### Calculated volume per atom, net spin moment per atom and density of crystals of space group P-3m1

For 6 crystals of space group P-3m1, the table gives the volume per atom, net spin moment per atom and density as calculated with PBE+D3(BJ) in VASP. The mean atomic mass follows from the formula and is not a calculated result.

```json
[
  {"crystal": "Hf2VSnSe8", "volume per atom (Å³)": 23.3, "mean atomic mass (u)": 97, "net moment per atom (μB)": 0.094, "density (g/cm³)": 6.9},
  {"crystal": "VWSe4", "volume per atom (Å³)": 19.5, "mean atomic mass (u)": 92, "net moment per atom (μB)": 0.144, "density (g/cm³)": 7.8},
  {"crystal": "Hf2VS6", "volume per atom (Å³)": 19.8, "mean atomic mass (u)": 67, "net moment per atom (μB)": 0.113, "density (g/cm³)": 5.6},
  {"crystal": "VSnSe2S2", "volume per atom (Å³)": 20.9, "mean atomic mass (u)": 65, "net moment per atom (μB)": 0.188, "density (g/cm³)": 5.2},
  {"crystal": "TiReS4", "volume per atom (Å³)": 17.7, "mean atomic mass (u)": 60, "net moment per atom (μB)": 0.068, "density (g/cm³)": 5.7},
  {"crystal": "MnO2", "volume per atom (Å³)": 10.9, "mean atomic mass (u)": 29, "net moment per atom (μB)": 1.000, "density (g/cm³)": 4.4}
]
```

As a tendency, a higher mean atomic mass is found together with a larger volume per atom. Against this tendency, VSnSe2S2 has a larger volume per atom than VWSe4 (20.9 Å³ and 19.5 Å³) and still a lower mean atomic mass (65 u and 92 u). In the table, the largest volume per atom belongs to Hf2VSnSe8 (23.3 Å³) and the smallest volume per atom to MnO2 (10.9 Å³).